The table gives electron affinity, ionisation energy and band gap for 15 films that contain yttrium, calculated with PBE in Quantum ESPRESSO 7.5. Before these calculations, each structure was relaxed using PBEsol.

```
crystal,crystal structure,film,electron affinity (eV),ionisation energy (eV),band gap (eV)
CaYAsS(110),P4/mmm,11.4 Å,3.62,3.94,0.3
Y2SeC(11-20),R-3m,7.4 Å,2.53,3.31,0.8
YAlO3(11-20),–,"8 Å, O at the surface",2.41,6.44,4.0
Y2O3(11-20),P-3m1,5.5 Å,1.67,3.79,2.1
YIn3O6(0001),–,"10 Å, Y at the surface",1.82,3.73,1.9
Y2Al8O15(0001),–,"11 Å, Y at the surface",1.18,1.71,0.5
Y3Al3S2O7(11-20),–,"8 Å, S at the surface",4.25,7.40,3.2
YSc4N5(110),C2/m,9.1 Å,2.81,3.43,0.6
YAlN2(11-20),P3m1,6.9 Å,1.94,3.55,1.6
Y2Si2O7(110),C2/m,16.1 Å,2.00,6.34,4.3
Y3Al3Se2O7(11-20),–,"8 Å, Se at the surface",4.27,6.91,2.6
YScAlN3(11-20),P3m1,9.5 Å,2.18,3.15,1.0
LaYO3(11-20),P3m1,3.8 Å,1.52,4.37,2.9
YSc2N3(110),I4/mmm,4.6 Å,2.51,2.88,0.4
LiYS2(11-20),R-3m,7.7 Å,2.81,5.03,2.2
```

Of the crystals listed, Y3Al3S2O7(11-20) has the highest ionisation energy (7.40 eV). The lowest belongs to Y2Al8O15(0001) (1.71 eV). The band gap and the ionisation energy broadly rise together in this table. YScAlN3(11-20) goes against this. Its band gap is larger than that of CaYAsS(110) (1.0 eV against 0.3 eV), yet its ionisation energy is lower (3.15 eV against 3.94 eV). The 4 crystals that contain nitrogen have a mean ionisation energy of 3.25 eV. The others average 4.82 eV.